For 20 crystals that contain sulfur, the volume per atom, minimum direct gap and density were calculated with PBEsol. The calculations were run in the unnamed code, and the results are collected in the table below. Mean atomic masses are taken from the formula of each crystal.

| crystal | volume per atom (Å³) | minimum direct gap (eV) | density (g/cm³) | mean atomic mass (u) |
|---|---|---|---|---|
| Pb4Se3S (P-6m2) | 34.052 | 1.03 | 6.69 | 137.22 |
| RbLaS2 (R-3m) | 29.735 | 2.71 | 4.03 | 72.12 |
| Ca2SeS (P-6m2) | 29.149 | 2.72 | 2.72 | 47.80 |
| NbSbS4 (I-4) | 27.938 | 0.64 | 3.40 | 57.15 |
| Pb4TeS3 (R-3m) | 27.455 | 0.33 | 7.96 | 131.57 |
| KBiS2 (R-3m) | 26.568 | 1.71 | 4.88 | 78.05 |
| HfSnS4 (Cm) | 25.243 | 0.56 | 4.66 | 70.91 |
| Cd3HgS4 (P3m1) | 24.868 | 0.51 | 5.56 | 83.26 |
| Sb4SeS5 (P2_1/m) | 24.084 | 1.07 | 5.01 | 72.63 |
| Zn3TeSeS (P3m1) | 23.050 | 0.25 | 5.22 | 72.46 |
| In2S3 (P-3m1) | 22.962 | 1.08 | 4.71 | 65.16 |
| MgS (wurtzite) | 22.548 | 3.31 | 2.08 | 28.18 |
| Ga2CdS4 (I-4) | 22.183 | 2.16 | 4.06 | 54.30 |
| Zn2CdHgS4 (R3m) | 22.007 | 0.60 | 5.39 | 71.50 |
| Zn4Se3S (P-6m2) | 21.884 | 0.31 | 5.03 | 66.31 |
| LiGaSeS (I2_12_12_1) | 21.253 | 2.54 | 3.67 | 46.92 |
| MgZnS2 (P-4m2) | 20.824 | 2.55 | 3.07 | 38.45 |
| Li3PS4 (Pmn2_1) | 19.279 | 2.68 | 1.94 | 22.50 |
| Bi4TeSO4 (Cmmm) | 18.726 | 1.19 | 9.40 | 105.96 |
| Cu2SeC2SN2 (Pm) | 17.821 | 2.06 | 3.38 | 36.27 |

The minimum direct gap ranges from 0.25 eV for Zn3TeSeS to 3.31 eV for MgS. In general, the density falls as the minimum direct gap rises, though not in every case. The tendency does not hold for Bi4TeSO4 and HfSnS4. Of the two, Bi4TeSO4 has the larger minimum direct gap, at 1.19 eV compared with 0.56 eV. Its density, however, is higher: 9.40 g/cm³ compared with 4.66 g/cm³. These calculations say nothing about whether every crystal listed can be made. Some of the crystals exist only on paper.